## Calculated lattice parameter a, band gap and density of crystals of space group P-3m1 that contain phosphorus

This table gives lattice parameter a, band gap and density for 8 crystals of space group P-3m1 that contain phosphorus. The values are not measured. They were calculated with LDA, using GPAW.

| crystal | a (Å) | band gap (eV) | density (g/cm³) |
|---|---|---|---|
| BaMn2P2 | 3.7134 | 0.00 | 5.721 |
| HfMoP2 | 3.2535 | 0.00 | 9.107 |
| BaHg2P2 | 4.3617 | 0.00 | 8.197 |
| SrZn2P2 | 3.9983 | 0.64 | 4.840 |
| CaZn2P2 | 3.9381 | 0.64 | 4.329 |
| BaCd2P2 | 4.3231 | 0.65 | 5.874 |
| CaCd2P2 | 4.1979 | 0.90 | 5.200 |
| CaMg2P2 | 4.1729 | 1.19 | 2.444 |

As a rule of thumb for this table, the higher the density, the smaller the band gap. Not every pair of crystals follows it. Compare CaCd2P2 and CaZn2P2. CaCd2P2 has the higher density, 5.200 g/cm³ against 4.329 g/cm³. Its band gap, however, is larger: 0.90 eV against 0.64 eV. Split the table in two groups. The 3 crystals that contain calcium have a mean band gap of 0.91 eV, and all others have a mean of 0.26 eV.

Densities from LDA are usually slightly higher than measured, because the calculated volumes are slightly smaller.